Here are calculated values for 6 films with (001) faces that contain silicon, covering work function and density of states near the Fermi level, obtained with r2SCAN+SOC using the unnamed code. Before these calculations, all structures had been relaxed with PBEsol.

```
crystal        crystal structure                    film  work function (eV)  DOS within 0.2 eV of the Fermi level (states/eV per atom)
WSi2(001)                 I4/mmm                  15.6 Å               4.630                                                      0.271
Ni2PtSi3(001)                  –  8 Å, Pt at the surface               4.763                                                      0.339
PtIrSi2(001)              P2_1/m                   6.0 Å               4.562                                                      0.346
Ni2PdSi3(001)                  –  8 Å, Pd at the surface               4.658                                                      0.393
NiSi(001)                      –  8 Å, Ni at the surface               4.432                                                      0.401
TiNi2Si3(001)                  –  8 Å, Ti at the surface               3.772                                                      0.738
```

On the whole, a larger work function goes along with a lower density of states near the Fermi level in this set. One pair that goes against the trend is Ni2PtSi3(001) and WSi2(001). The work function is 4.763 eV for Ni2PtSi3(001) and 4.630 eV for WSi2(001), while the density of states near the Fermi level is 0.339 states/eV per atom and 0.271 states/eV per atom, so the density of states near the Fermi level of Ni2PtSi3(001) is higher despite its larger work function. The density of states near the Fermi level is highest for TiNi2Si3(001), at 0.738 states/eV per atom, and lowest for WSi2(001), at 0.271 states/eV per atom.